Computed elastic constant C33, elastic constant C11 and elastic constant C13 of crystals of space group R3m

This record gives calculated elastic constant C33, elastic constant C11 and elastic constant C13 for 15 crystals of space group R3m. The calculations were run in SevenNet 0.13.0 with SevenNet-l3i5+D3(BJ).

```
crystal,C33 (GPa),C11 (GPa),C13 (GPa)
CsKSI3Br3,18.94,19,8
Zn4CdS5,128.99,111,49
Zr2BrN2Cl,46.65,161,20
AlGaSbAs,106.84,101,40
In2CS,140.67,142,36
Mg2PI,59.29,64,18
YSc5In2N8,341.28,350,112
Cd3Hg4Se3S4,77.45,74,41
BiSbS3,45.94,83,30
TeCO,154.88,12,19
Ga2CS,204.64,211,41
Al4In4Sb4As3P,100.42,84,40
Al2CS,183.31,238,43
Bi2TeSeS,38.42,71,28
BiSbTe3,45.37,63,30
```

A higher elastic constant C11 mostly went together with a higher elastic constant C13. Zr2BrN2Cl and Cd3Hg4Se3S4 went against this trend. Zr2BrN2Cl had the higher elastic constant C11 of the two (161 GPa against 74 GPa), yet its elastic constant C13 was lower: 20 GPa against 41 GPa. Averaged over the 3 crystals that contain indium, the elastic constant C13 was 63 GPa. For the rest it was 31 GPa. The elastic constant C13 decreased at every step down the group: Al2CS 43 GPa, Ga2CS 41 GPa, In2CS 36 GPa. The elastic constant C13 ranged from 8 GPa for CsKSI3Br3 to 112 GPa for YSc5In2N8.